Calculated minimum direct gaps for a set of crystals that contain indium

Here we give the minimum direct gaps for 12 crystals that contain indium. These are calculated values, obtained with HSE06 in PySCF. Before these calculations, all structures were relaxed with a different method, PBE. Mean atomic masses were not computed in this study but derived from the formulas.

| crystal | structure | mean atomic mass (u) | minimum direct gap (eV) |
|---|---|---|---|
| ScAl2InN4 | P3m1 | 33.72 | 2.6 |
| Al2InN3 | P3m1 | 35.13 | 2.2 |
| Al2GaInN4 | P3m1 | 36.82 | 2.1 |
| AlInCu2O4 | P-3m1 | 41.61 | 2.8 |
| AlIn3P4 | Pmm2 | 61.92 | 1.6 |
| AlInAsP | Pmm2 | 61.92 | 1.6 |
| Al2InAs3 | P3m1 | 65.59 | 1.3 |
| InAgS2 | I-42d | 71.70 | 1.0 |
| In2AsP | R3m | 83.88 | 0.4 |
| In2SeS | Pmn2_1 | 85.17 | 2.1 |
| AlGaInSb3 | P3m1 | 96.13 | 0.2 |
| InAlSb2 | R3m | 96.33 | 0.7 |

The largest minimum direct gap in the table, 2.8 eV, is found for AlInCu2O4. At the other end, AlGaInSb3 has the smallest minimum direct gap, 0.2 eV. Where the minimum direct gap is larger, the mean atomic mass is usually lower. The rule does not hold for every pair. Although In2SeS has the larger minimum direct gap (2.1 eV, compared with 1.3 eV for Al2InAs3), its mean atomic mass of 85.17 u is higher than the 65.59 u of Al2InAs3. AlInCu2O4 and Al2InN3 also go against the tendency: AlInCu2O4 has the larger minimum direct gap (2.8 eV against 2.2 eV), yet its mean atomic mass is higher than that of Al2InN3 (41.61 u against 35.13 u). The 3 crystals that contain nitrogen have a mean minimum direct gap of 2.3 eV, compared with 1.3 eV for the rest.